### Films with (010) faces: minimum direct gap, ionisation energy, mean nearest-neighbour distance and surface energy

For 8 films with (010) faces, the minimum direct gap, ionisation energy, mean nearest-neighbour distance and surface energy listed here come from calculations with r2SCAN, carried out in the unnamed plane-wave code.

```
crystal          crystal structure    film  minimum direct gap (eV)  ionisation energy (eV)  mean nearest-neighbour distance (Å)  surface energy (J/m²)
Al2Ga2AsP3(010)                 Cm   7.9 Å                    1.865                     5.7                                 2.34                   0.91
AlGaIn2P4(010)                  Cm   8.1 Å                    1.964                     5.6                                 2.39                   0.80
YS2(010)                      C2/m   4.3 Å                    2.537                     5.6                                 2.42                   0.66
Na2HfZnO4(010)                C2/m   6.3 Å                    3.068                     5.1                                 2.06                   1.43
PbSO3(010)                  P2_1/m   5.3 Å                    3.830                     6.4                                 1.70                   0.34
MgWO4(010)                    P2/c  17.3 Å                    3.936                     7.3                                 1.86                   0.66
LuTaO4(010)                     Pc   5.0 Å                    4.494                     7.8                                 1.95                   0.89
CsCN(010)                     Amm2   8.6 Å                    5.394                     6.0                                 1.86                   0.16
```

As a rule, crystals with a larger minimum direct gap here have a smaller mean nearest-neighbour distance, though the pattern is not without exceptions. The trend does not always hold. YS2(010) has a larger minimum direct gap than Al2Ga2AsP3(010) (2.537 eV against 1.865 eV), yet its mean nearest-neighbour distance is larger: 2.42 Å compared with 2.34 Å. Of all the crystals listed, CsCN(010) has the largest minimum direct gap, namely 5.394 eV, and Al2Ga2AsP3(010) the smallest, namely 1.865 eV.